This table holds the formation energy and lattice parameter a that I calculated for 8 crystals of space group P2/m that contain oxygen. The calculations were done with rVV10 in the unnamed code.

```
crystal   formation energy (eV/atom)   a (Å)
Cd3HgO4                        -0.96  3.4149
FePtH4O4                       -0.70  4.3399
FeNiH4O4                       -0.96  4.5237
MnFeH4O4                       -1.08  4.5833
TiV3O8                         -2.71  4.6050
TiNb3O8                        -2.86  4.8728
TiTa3O8                        -2.91  4.8764
TiW3O8                         -2.31  4.9226
```

The formation energy and the lattice parameter a tend to move in opposite directions: a higher formation energy usually comes with a smaller lattice parameter a. TiW3O8 and TiNb3O8 are an exception. TiW3O8 has the higher formation energy (-2.31 eV/atom against -2.86 eV/atom). Yet its lattice parameter a is larger, at 4.9226 Å against 4.8728 Å. Down the group, the lattice parameter a grows from one member to the next: TiV3O8 4.6050 Å, TiNb3O8 4.8728 Å, TiTa3O8 4.8764 Å. Averaged over the 4 crystals that contain titanium, the lattice parameter a is 4.8192 Å, against 4.2154 Å for the remaining ones. The largest lattice parameter a in the table belongs to TiW3O8 (4.9226 Å), the smallest to Cd3HgO4 (3.4149 Å).